## Calculated band gaps for crystals of three elements

For 14 crystals of three elements I calculated the band gaps with evGW@r2SCAN, using VASP. The results are in the table below. I used structures that had already been relaxed with HSE06. The mean atomic mass needs no calculation and follows directly from each formula.

```
crystal   structure  band gap (eV)  mean atomic mass (u)
Mg3BN3       P4/mmm           2.06                 17.96
CaTiO3       I4/mcm           4.97                 27.19
MgGeO3         Cmcm           6.09                 28.99
Mg3ZnS4       P-43m           5.25                 33.32
ZrTiO4        I-4m2           4.86                 33.85
CuScO2         R-3m           4.23                 35.12
BeGeP2        I-42d           1.75                 35.90
KNbO3          P4mm           3.51                 36.00
YScO3        Pmn2_1           4.41                 36.37
ScInO3       Pmn2_1           4.10                 41.55
Cd2SnO4        Pbam           2.00                 58.22
PbTiO3         P4mm           4.54                 60.61
Rb2PtCl6      Fm-3m           5.48                 64.30
YBiO3          P3m1           4.07                 69.18
```

Of all entries, MgGeO3 has the largest band gap, at 6.09 eV, and BeGeP2 has the smallest, at 1.75 eV. In this set, band gap and mean atomic mass do not seem to be related in any clear way. I would not tell ScInO3 and YBiO3 apart by band gap (4.10 eV and 4.07 eV), but their mean atomic mass values, 41.55 u and 69.18 u, differ clearly.